This entry collects 9 films that contain oxygen. For each one, the ionisation energy and electron affinity were calculated with LDA, and the runs were done in VASP. Structures were relaxed with r2SCAN first, and the properties were then calculated on those fixed structures with a different method.

```
crystal       crystal structure    film  ionisation energy (eV)  electron affinity (eV)
Al4GeO8(001)               C2/m   7.6 Å                     6.9                   5.002
V2O5(010)                  Pmmn  17.5 Å                     6.9                   6.046
ThGeO4(001)              I4_1/a  11.5 Å                     7.1                   3.291
BaWO4(001)               I4_1/a   9.4 Å                     7.2                   2.813
HfO2(001)                P2_1/c  10.5 Å                     7.5                   3.456
HfSnO4(100)                Cmmm  10.2 Å                     7.6                   6.469
CsReO4(001)            I4_1/amd  14.7 Å                     7.6                   3.522
MgBi2O6(100)           P4_2/mnm   9.7 Å                     8.0                   7.470
TaAlO4(110)              I4_1md   4.6 Å                     8.3                   4.453
```

Knowing the electron affinity of a crystal here tells you little about its ionisation energy, because the two do not track each other in any clear way.